The table lists the band gaps of 10 crystals that contain oxygen, which we calculate with PBE in FLEUR MaX-R8.1. The structures come from a prior relaxation with LDA. Unlike the other columns, the mean atomic mass results from the formula alone.

\begin{tabular}{lrr}
\hline
crystal & band gap (eV) & mean atomic mass (u) \\
\hline
CsCeO2 (P4/mmm) & 0.000 & 76 \\
ZrSnPb2O6 (P4mm) & 2.428 & 72 \\
HfWO4 (I-4m2) & 0.000 & 71 \\
HfO2 (rutile) & 4.120 & 70 \\
AlGaIn2O6 (Cm) & 1.956 & 42 \\
ZrO2 (fluorite) & 3.491 & 41 \\
ZnO (rock salt) & 1.138 & 41 \\
Sr2TiMnO6 (P4/mmm) & 0.000 & 37 \\
SrTiO3 (I4/mcm) & 2.067 & 37 \\
VOF (P2\_1/c) & 0.000 & 29 \\
\hline
\end{tabular}

For these crystals, knowing the band gap tells us little about the mean atomic mass.